How point defects in crystals that contain iron differ in density of states near the Fermi level, maximum atomic spin moment and change in volume per atom

The table below lists the density of states near the Fermi level, maximum atomic spin moment and change in volume per atom of 10 point defects in crystals that contain iron, all calculated with PBE in VASP.

```json
[
  {"crystal": "Zr2FeB2", "crystal structure": "P4/mbm", "defect": "12.5% C", "DOS within 0.4 eV of the Fermi level (states/eV per atom)": 0.4, "max. spin moment of an atom (μB)": 0.51, "change in volume (%)": -1.21},
  {"crystal": "NaFeAs", "crystal structure": "P4/nmm", "defect": "Cd-doped, cell of 24 atoms", "DOS within 0.4 eV of the Fermi level (states/eV per atom)": 0.7, "max. spin moment of an atom (μB)": 1.84, "change in volume (%)": -0.95},
  {"crystal": "Fe", "crystal structure": "bcc", "defect": "6.25% Li", "DOS within 0.4 eV of the Fermi level (states/eV per atom)": 1.0, "max. spin moment of an atom (μB)": 2.34, "change in volume (%)": 0.18},
  {"crystal": "Fe2As", "crystal structure": "P4/nmm", "defect": "12.5% Ge", "DOS within 0.4 eV of the Fermi level (states/eV per atom)": 1.0, "max. spin moment of an atom (μB)": 2.58, "change in volume (%)": 0.25},
  {"crystal": "LuFe2", "crystal structure": "cubic Laves", "defect": "Ni-doped, cell of 24 atoms", "DOS within 0.4 eV of the Fermi level (states/eV per atom)": 0.9, "max. spin moment of an atom (μB)": 1.96, "change in volume (%)": 0.67},
  {"crystal": "Fe3Ni4Pd4Pt", "crystal structure": "Pm", "defect": "12.5% Ag", "DOS within 0.4 eV of the Fermi level (states/eV per atom)": 0.9, "max. spin moment of an atom (μB)": 3.16, "change in volume (%)": 0.71},
  {"crystal": "FeCoNiPt", "crystal structure": "Pmmm", "defect": "25% Au, −1% biaxial strain in the (001) plane", "DOS within 0.4 eV of the Fermi level (states/eV per atom)": 0.8, "max. spin moment of an atom (μB)": 2.90, "change in volume (%)": 0.87},
  {"crystal": "Fe3N", "crystal structure": "P6_322", "defect": "25% B", "DOS within 0.4 eV of the Fermi level (states/eV per atom)": 0.8, "max. spin moment of an atom (μB)": 2.14, "change in volume (%)": 1.16},
  {"crystal": "Fe3Co2Ni", "crystal structure": "P4/mmm", "defect": "Pd-doped, cell of 24 atoms", "DOS within 0.4 eV of the Fermi level (states/eV per atom)": 0.9, "max. spin moment of an atom (μB)": 2.75, "change in volume (%)": 1.29},
  {"crystal": "Fe2P", "crystal structure": "P4/nmm", "defect": "25% Mn", "DOS within 0.4 eV of the Fermi level (states/eV per atom)": 1.0, "max. spin moment of an atom (μB)": 2.83, "change in volume (%)": 3.05}
]
```

Where the change in volume per atom is larger, the maximum atomic spin moment is mostly larger too. Not every pair fits. With a change in volume per atom of 1.29 %, Pd-doped Fe3Co2Ni is ahead of Fe3Ni4Pd4Pt with 12.5% Ag at 0.71 %, but its maximum atomic spin moment of 2.75 μB is smaller than the 3.16 μB of Fe3Ni4Pd4Pt with 12.5% Ag. Looking at change in volume per atom alone, Fe2P with 25% Mn leads with 3.05 %, and Zr2FeB2 with 12.5% C trails with −1.21 %.